**Calculated transverse speed of sound, Young's modulus and lattice parameter b of crystals of space group P2_1 that contain nickel**

Here the calculated transverse speed of sound, Young's modulus and lattice parameter b are shown for 6 crystals of space group P2_1 that contain nickel. The values come from MACE-MPA-0 calculations carried out in MACE.

| crystal | transverse speed of sound (km/s) | Young's modulus (GPa) | b (Å) |
|---|---|---|---|
| Al2CoNi | 3.8 | 210.50 | 4.6062 |
| Ni2SiGe | 2.4 | 122.15 | 4.5829 |
| CoNiSiGe | 3.1 | 191.32 | 4.5531 |
| Ni4Si3Ge | 3.3 | 181.86 | 5.7549 |
| NiRuGe2 | 2.6 | 160.04 | 4.7978 |
| NiRuSi2 | 3.4 | 223.88 | 4.6274 |

In this table, the transverse speed of sound and the lattice parameter b show no clear relation to each other.